For 17 crystals of space group Cm that contain selenium, the density and volume per atom were computed with MACE-MPA-0+D3(BJ). The program used was MACE. The table summarises the results. The column of mean atomic masses requires no calculation of this kind, since it is determined by the formula alone.

| crystal | mean atomic mass (u) | density (g/cm³) | volume per atom (Å³) |
|---|---|---|---|
| W3SeS5 | 87.87 | 7.999 | 18.2 |
| Y2Bi2Te3Se3 | 121.55 | 6.566 | 30.7 |
| WMo3Se3S5 | 72.41 | 6.430 | 18.7 |
| Sc2Sb2Te5Se | 105.04 | 6.420 | 27.2 |
| MoSeS | 68.99 | 6.071 | 18.9 |
| Mn2CuBiSe4 | 87.29 | 5.947 | 24.4 |
| Mo3Se2S4 | 63.78 | 5.711 | 18.5 |
| Cd6Te5Se | 115.95 | 5.660 | 34.0 |
| Sn4Se5S3 | 80.49 | 5.498 | 24.3 |
| In6Te3Se2S | 105.14 | 5.443 | 32.1 |
| In6Te2Se3S | 101.09 | 5.341 | 31.4 |
| In8Se7S | 93.96 | 5.236 | 29.8 |
| In4Se3S | 91.03 | 5.143 | 29.4 |
| Ga4TeSe2S | 74.56 | 4.970 | 24.9 |
| Ga8Se7S | 71.42 | 4.892 | 24.2 |
| Ga4SeS3 | 56.76 | 4.124 | 22.9 |
| Al8Se7S | 50.04 | 3.433 | 24.2 |

The volume per atom ranges from 18.2 Å³ for W3SeS5 to 34.0 Å³ for Cd6Te5Se. The table suggests a connection between volume per atom and mean atomic mass. Crystals with a larger volume per atom usually show a higher mean atomic mass as well. The tendency does not hold for every pair. Compare Al8Se7S and W3SeS5: Al8Se7S has the larger volume per atom (24.2 Å³ against 18.2 Å³), while its mean atomic mass is lower (50.04 u against 87.87 u). Of the crystals in the table, 3 contain molybdenum. Their mean volume per atom is 18.7 Å³, whereas the remaining crystals have a mean of 27.0 Å³. A similar volume per atom does not imply a similar mean atomic mass, as Sn4Se5S3 (24.3 Å³, 80.49 u) and Al8Se7S (24.2 Å³, 50.04 u) show.